# Calculated density and mean nearest-neighbour distance of crystals of space group P4/mmm

Using LDA in CP2K 2026.2, we calculated the density and mean nearest-neighbour distance of 10 crystals of space group P4/mmm, and the results are collected in the table below. The mean atomic mass in the table is not a calculated result, but follows directly from each formula.

| crystal | density (g/cm³) | mean nearest-neighbour distance (Å) | mean atomic mass (u) |
|---|---|---|---|
| Cd2TeS | 6.9 | 2.8538 | 96 |
| Cd4TeSe3 | 7.3 | 2.7809 | 102 |
| GeSnS2 | 5.1 | 2.7539 | 64 |
| Cd2SeS | 6.7 | 2.7452 | 84 |
| CoNiSn2 | 10.0 | 2.6729 | 89 |
| Al2Cu | 4.2 | 2.4667 | 39 |
| Ga2PN | 5.9 | 2.3495 | 46 |
| MgPb3O4 | 9.3 | 2.2198 | 89 |
| Mg3ZnO4 | 4.5 | 2.0944 | 25 |
| AlAgO2 | 6.0 | 1.9808 | 42 |

As a loose trend, the mean atomic mass is higher in those crystals whose mean nearest-neighbour distance is larger. The comparison of GeSnS2 with MgPb3O4 goes against the trend. With 2.7539 Å to 2.2198 Å, GeSnS2 has the larger mean nearest-neighbour distance, but with 64 u to 89 u, its mean atomic mass is the lower of the two.